**Mean nearest-neighbour distance and formation energy in crystals of two elements**

UPET calculations with PET-OMat-S provided the mean nearest-neighbour distance and formation energy of the 11 crystals of two elements in the table. The mean atomic mass given in the table derives from the formula alone.

| crystal | structure | mean atomic mass (u) | mean nearest-neighbour distance (Å) | formation energy (eV/atom) |
|---|---|---|---|---|
| LiH | rock salt | 3.97 | 1.998 | −0.4363 |
| Ti2Ni | antifluorite | 51.48 | 2.531 | 0.0472 |
| MgSe | wurtzite | 51.64 | 2.595 | −1.2554 |
| GaFe | P2_13 | 62.78 | 2.431 | −0.0589 |
| GaCo | CsCl type | 64.33 | 2.497 | −0.2691 |
| RbGa3 | I-4m2 | 73.66 | 2.853 | −0.1587 |
| TaC | WC type | 96.48 | 2.275 | −0.2332 |
| CuPt | P4/mmm | 129.31 | 2.666 | −0.1295 |
| Hg6Mo | Fm-3m | 185.64 | 3.052 | 0.2644 |
| SiPb11 | P1 | 192.27 | 3.274 | 0.1033 |
| TlPb3 | Fm-3m | 206.49 | 3.452 | 0.0048 |

Of the crystals listed, TlPb3 has the largest mean nearest-neighbour distance (3.452 Å) and LiH the smallest (1.998 Å). In general, the mean atomic mass is higher where the mean nearest-neighbour distance is larger. MgSe departs from this tendency: its mean nearest-neighbour distance is larger than that of TaC (2.595 Å against 2.275 Å), yet its mean atomic mass is lower (51.64 u against 96.48 u).